## Gap between filled and empty levels and maximum atomic spin moment of selenium-doped crystals that contain oxygen

For 6 selenium-doped crystals that contain oxygen, gap between filled and empty levels and maximum atomic spin moment as calculated with HSE06 using VASP 6.6.1. The structures used had been relaxed with r2SCAN.

```
crystal	crystal structure	defect	gap between filled and empty levels (eV)	max. spin moment of an atom (μB)
Na3ClO	Pm-3m	Se-doped, cell of 40 atoms	0.4	0.245
ZnAl2O4	spinel	Se-doped, cell of 56 atoms	0.7	0.436
LiTaO3	R3c	Se-doped, cell of 40 atoms	0.0	0.470
MgO	rock salt	Se-doped, cell of 54 atoms	2.2	0.907
Ni2SiO4	spinel	Se-doped, cell of 28 atoms	2.5	1.738
MnH4Cl2O2	C2/m	Se-doped, cell of 36 atoms	1.0	4.592
```

Where gap between filled and empty levels is larger, maximum atomic spin moment is mostly larger as well. Against the trend, Se-doped Na3ClO has a larger gap between filled and empty levels than Se-doped LiTaO3, 0.4 eV against 0.0 eV, while its maximum atomic spin moment of 0.245 μB is smaller than the 0.470 μB of Se-doped LiTaO3. Of all entries, Se-doped MnH4Cl2O2 has the largest maximum atomic spin moment and Se-doped Na3ClO the smallest maximum atomic spin moment, with 4.592 μB and 0.245 μB.